This table covers 9 films that contain potassium. For each crystal it gives electron affinity, surface energy and ionisation energy, as calculated with PBEsol in VASP 6.6.1.

| crystal | crystal structure | film | electron affinity (eV) | surface energy (J/m²) | ionisation energy (eV) |
|---|---|---|---|---|---|
| K2S(111) | antifluorite | 4.2 Å | 1.2 | 0.19 | 3.18 |
| CsKSe(110) | half-Heusler | 11.3 Å | 1.6 | 0.18 | 3.31 |
| K2Na3Cl5(100) | I4/mmm | 4.2 Å | 1.7 | 0.23 | 6.29 |
| K2MgCl4(100) | I4/mmm | 9.8 Å | 1.8 | 0.18 | 6.29 |
| KTlCl2(10-10) | P-3m1 | 3.7 Å | 2.4 | 0.17 | 5.78 |
| K3AuGe4(100) | Pmmn | 13.1 Å | 2.5 | 0.33 | 3.05 |
| KLaC2O6(010) | C2/m | 10.1 Å | 2.7 | 0.72 | 6.25 |
| K2BiSbTe4(010) | C2/m | 8.9 Å | 3.2 | 0.29 | 4.39 |
| KMgNiIO6(11-20) | P312 | 10.4 Å | 5.1 | 0.56 | 5.58 |

A higher surface energy mostly goes with a larger electron affinity. This is a tendency, not a strict rule. The tendency fails for K2S(111) and KTlCl2(10-10). The surface energy is 0.19 J/m² for K2S(111) and 0.17 J/m² for KTlCl2(10-10). The electron affinity is 1.2 eV for K2S(111) and 2.4 eV for KTlCl2(10-10), so that of K2S(111) is smaller. The surface energy is highest for KLaC2O6(010) (0.72 J/m²). It is lowest for KTlCl2(10-10) (0.17 J/m²).